## Crystals that contain oxygen: band gaps

Calculated here with rSCAN in VASP: band gaps of 10 crystals that contain oxygen, one row per crystal. Structures were relaxed beforehand with PBEsol. The mean atomic mass is not a calculated result but follows directly from the formula.

```
crystal      structure  band gap (eV)  mean atomic mass (u)
Al2O3              R-3          6.617                 20.39
La2ScAlO6        P-6m2          3.642                 44.58
Sr2HfTiO6         Amm2          3.013                 49.76
Ba2HfTiO6        Fm-3m          2.854                 59.70
ZrGeSn2O8           Pm          2.034                 44.11
SnO2          P4_2/mnm          1.548                 50.24
TiSn3O6         P4/mmm          1.532                 50.00
ZnFe2O4         spinel          0.249                 34.44
Sr2Fe2S2OF2     I4/mmm          0.000                 45.01
FeCo2O4         spinel          0.000                 33.96
```

A pair worth recording: La2ScAlO6 and Sr2Fe2S2OF2, nearly matched in mean atomic mass (44.58 u, 45.01 u) but clearly apart in band gap (3.642 eV, 0.000 eV). No clear relation between mean atomic mass and band gap shows up in this table.